Results for crystals of the CsCl type: calculated Poisson's ratio, Young's modulus and lattice parameter a

The table below lists the Poisson's ratio, Young's modulus and lattice parameter a of 11 crystals of the CsCl type, calculated with SevenNet-0 in SevenNet 0.13.0. The column for mean atomic mass is derived from the chemical formulae rather than from the calculations.

<table>
<tr><th>crystal</th><th>Poisson's ratio</th><th>Young's modulus (GPa)</th><th>a (Å)</th><th>mean atomic mass (u)</th></tr>
<tr><td>AlFe</td><td>0.294</td><td>235.0</td><td>2.87</td><td>41.41</td></tr>
<tr><td>AlCo</td><td>0.328</td><td>198.9</td><td>2.85</td><td>42.96</td></tr>
<tr><td>CrFe</td><td>0.384</td><td>173.5</td><td>2.83</td><td>53.92</td></tr>
<tr><td>AlRh</td><td>0.382</td><td>146.4</td><td>3.00</td><td>64.95</td></tr>
<tr><td>NbMo</td><td>0.425</td><td>100.9</td><td>3.24</td><td>94.43</td></tr>
<tr><td>AlIr</td><td>0.439</td><td>86.4</td><td>3.02</td><td>109.60</td></tr>
<tr><td>ZrRu</td><td>0.430</td><td>77.1</td><td>3.28</td><td>96.15</td></tr>
<tr><td>WMo</td><td>0.471</td><td>48.4</td><td>3.18</td><td>139.90</td></tr>
<tr><td>BaZn</td><td>0.297</td><td>21.6</td><td>4.12</td><td>101.36</td></tr>
<tr><td>RbF</td><td>0.342</td><td>20.5</td><td>3.46</td><td>52.23</td></tr>
<tr><td>NiGe</td><td>0.486</td><td>11.9</td><td>2.95</td><td>65.66</td></tr>
</table>

Among the crystals in the table, AlFe has the highest Young's modulus, at 235.0 GPa, and NiGe has the lowest Young's modulus, at 11.9 GPa. The data suggest an inverse tendency: where the Young's modulus is higher, the lattice parameter a is usually smaller. An exception is NbMo. Its Young's modulus (100.9 GPa) is higher than that of NiGe (11.9 GPa), yet its lattice parameter a, 3.24 Å, is larger than the 2.95 Å of NiGe. Taking separately the 4 crystals that contain aluminium, one finds a mean Young's modulus of 166.7 GPa for them and of 64.8 GPa for the rest.